**Computed elastic constant C33 and density for a set of crystals that contain palladium**

For 12 crystals that contain palladium we collect here the elastic constant C33 and density, obtained from calculations with SevenNet-l3i5 in SevenNet.

| crystal | C33 (GPa) | density (g/cm³) |
|---|---|---|
| MnCoPd3Pt3 (P-4m2) | 245.1 | 14.1 |
| Co3PdPt2 (P4/mmm) | 253.0 | 13.8 |
| FePd6Pt (P4/mmm) | 173.2 | 12.3 |
| Co9PdPt2 (P4/mmm) | 265.3 | 11.6 |
| Pd4GePb (P-6m2) | 182.9 | 11.5 |
| Ni5Pd2Pt (P4/mmm) | 215.3 | 11.3 |
| NiPd (P-3m1) | 150.3 | 10.1 |
| NiPdGe (P6_3/mmc) | 168.8 | 9.7 |
| Ni3Pd3Si2Ge (P-6) | 212.6 | 8.8 |
| AuPdSn4 (P4/mmm) | 68.8 | 8.6 |
| In2Pd3PCl (R3m) | 107.7 | 7.5 |
| Zr3Al3Ag2Pd (P-62m) | 141.1 | 6.7 |

Of the crystals in the table, Co9PdPt2 has the highest elastic constant C33, at 265.3 GPa, and AuPdSn4 the lowest, at 68.8 GPa. As a rule, crystals with a higher elastic constant C33 also tend to have a higher density, though the tendency is not strict. Compare Ni5Pd2Pt with FePd6Pt. Although Ni5Pd2Pt has the higher elastic constant C33 (215.3 GPa versus 173.2 GPa), its density of 11.3 g/cm³ is lower than that of FePd6Pt, which is 12.3 g/cm³. The pair of Co9PdPt2 and MnCoPd3Pt3 also runs against the trend. The elastic constant C33 of Co9PdPt2 is higher, at 265.3 GPa compared with 245.1 GPa for MnCoPd3Pt3, but its density of 11.6 g/cm³ is lower than the 14.1 g/cm³ found for MnCoPd3Pt3. Averaged over the 3 crystals that contain cobalt, the elastic constant C33 is 254.5 GPa, compared with 157.9 GPa for the remaining ones.